The table below gives the lattice parameter c, density and lattice parameter b for 9 crystals of space group F222. All values were obtained from LDA calculations carried out in VASP 6.6.1.

```
crystal,c (Å),density (g/cm³),b (Å)
TiNbSi4,8.543,5.0,8.21
TiVSi4,8.354,4.5,8.00
ZrTaSi4,8.708,7.1,8.41
HfNiSi2Ge2,9.003,8.1,8.04
ZrWSi4,8.619,7.4,8.45
TiTaSi4,8.519,6.8,8.22
Al3Cd5,11.526,7.0,8.46
TiVSi2Ge2,8.474,6.1,8.17
HfWSi4,8.595,9.2,8.40
```

The lattice parameter c and the density are positively correlated: where the lattice parameter c is larger, the density is usually higher too. This trend is not without exceptions. Al3Cd5 has a larger lattice parameter c than HfWSi4 (11.526 Å against 8.595 Å), yet its density is lower (7.0 g/cm³ against 9.2 g/cm³). Although the lattice parameter c is almost identical for TiTaSi4 (8.519 Å) and HfWSi4 (8.595 Å), the density differs markedly, at 6.8 g/cm³ and 9.2 g/cm³, respectively. The highest density in the table belongs to HfWSi4 (9.2 g/cm³) and the lowest density to TiVSi4 (4.5 g/cm³).